## Table of electron affinity and minimum direct gap for films with (10-10) faces that contain nitrogen

This page collects the electron affinity and minimum direct gap of 10 films with (10-10) faces that contain nitrogen, as calculated with PBE in GPAW.

```
crystal          crystal structure    film  electron affinity (eV)  minimum direct gap (eV)
BN(10-10)                 wurtzite  13.3 Å                    2.60                    4.654
AlN(10-10)                P6_3/mmc  11.5 Å                    2.90                    1.762
Sc2AlN3(10-10)               P-3m1   5.4 Å                    3.09                    1.847
Sc2InN3(10-10)               P-3m1  11.3 Å                    3.40                    0.420
B6As2PN3(10-10)               P31m   8.9 Å                    4.14                    0.982
GaN(10-10)                wurtzite   8.4 Å                    4.18                    1.643
AlGa5N6(10-10)                P31m   4.8 Å                    4.26                    1.294
AlIn5N6(10-10)                P31m   5.3 Å                    4.70                    0.288
GaAlN2(10-10)                 R-3m   3.4 Å                    4.94                    0.320
InN(10-10)                wurtzite  15.5 Å                    4.99                    0.161
```

The minimum direct gap and the electron affinity run roughly against each other in this table, in that a larger minimum direct gap usually comes with a smaller electron affinity. This does not hold for GaN(10-10) and Sc2InN3(10-10). The minimum direct gap of GaN(10-10) is larger (1.643 eV against 0.420 eV), but its electron affinity of 4.18 eV is larger than the 3.40 eV of Sc2InN3(10-10). The electron affinity is largest for InN(10-10) and smallest for BN(10-10), at 4.99 eV and 2.60 eV respectively.